Calculated formation energy and volume per atom of crystals of space group P-6m2 that contain sulfur

In what follows, 12 crystals of space group P-6m2 that contain sulfur are compared by their formation energy and volume per atom, all calculated with SevenNet-l3i5 in SevenNet.

```
crystal    formation energy (eV/atom)  volume per atom (Å³)
Mg3CdS4                       -1.1659                 22.31
SrLi4CS                       -0.1826                 17.87
SrAg4CS                        0.4137                 21.06
Y2ZrS2N2                      -1.4811                 19.01
BaSrTi2S6                     -1.6183                 22.82
Fe3Se2S                       -0.1391                 14.45
Ni2TeS                        -0.1606                 16.04
Lu2ZrS2N2                     -1.5028                 18.15
Ti2S2O                        -1.8612                 15.71
Na3LiS4                       -0.8470                 21.27
Na6CS                          0.0647                 21.25
Mg3ZnS4                       -1.1956                 20.82
```

Across the table, the formation energy is highest for SrAg4CS (0.4137 eV/atom) and lowest for Ti2S2O (-1.8612 eV/atom). Within this set, knowing the volume per atom gives no clear indication of the formation energy.

Splitting the table, the 3 crystals that contain carbon average 0.0986 eV/atom in formation energy, and the rest -1.1080 eV/atom. Although SrAg4CS and Mg3ZnS4 are almost alike in volume per atom, at 21.06 Å³ and 20.82 Å³, their formation energies of 0.4137 eV/atom and -1.1956 eV/atom are clearly apart.